Calculations with PBEsol in GPAW give the density of states near the Fermi level, volume per atom and density of 10 crystals of three elements. The table collects the results. The mean atomic mass is not a result of the calculations. It follows directly from the formula.

<table>
<tr><th>crystal</th><th>mean atomic mass (u)</th><th>DOS within 0.2 eV of the Fermi level (states/eV per atom)</th><th>volume per atom (Å³)</th><th>density (g/cm³)</th></tr>
<tr><td>Ga2TeSe (R-3m)</td><td>86.5</td><td>0.400</td><td>22.13</td><td>6.49</td></tr>
<tr><td>RuPbP2 (R3m)</td><td>92.6</td><td>0.670</td><td>21.98</td><td>6.99</td></tr>
<tr><td>HgSnS2 (R-3m)</td><td>95.9</td><td>0.326</td><td>21.80</td><td>7.30</td></tr>
<tr><td>In3Ni2Ag (Cmmm)</td><td>95.0</td><td>0.508</td><td>18.32</td><td>8.61</td></tr>
<tr><td>Ru6WMo (P-6m2)</td><td>110.8</td><td>1.011</td><td>13.81</td><td>13.32</td></tr>
<tr><td>Ni2CuSn (R3m)</td><td>74.9</td><td>0.490</td><td>12.85</td><td>9.68</td></tr>
<tr><td>Ti2Ta3C5 (C2/m)</td><td>69.9</td><td>0.299</td><td>10.59</td><td>10.96</td></tr>
<tr><td>TiMoC2 (Pmm2)</td><td>42.0</td><td>0.863</td><td>10.34</td><td>6.74</td></tr>
<tr><td>NbAlN2 (R-3m)</td><td>37.0</td><td>0.231</td><td>9.40</td><td>6.53</td></tr>
<tr><td>TiVN2 (Pmm2)</td><td>31.7</td><td>0.784</td><td>8.99</td><td>5.86</td></tr>
</table>

The mean atomic mass and the volume per atom tend to rise together. Where the mean atomic mass is higher, the volume per atom is mostly larger too. Not every pair follows this. Ru6WMo has a mean atomic mass of 110.8 u, and Ga2TeSe one of 86.5 u. The volume per atom of Ru6WMo is smaller, however, at 13.81 Å³ compared with 22.13 Å³.

At the top of the range lies Ga2TeSe, with a volume per atom of 22.13 Å³. At the bottom lies TiVN2, with 8.99 Å³. Of the crystals listed, 3 contain titanium. Their mean volume per atom is 9.97 Å³. The mean for the remainder is 17.18 Å³.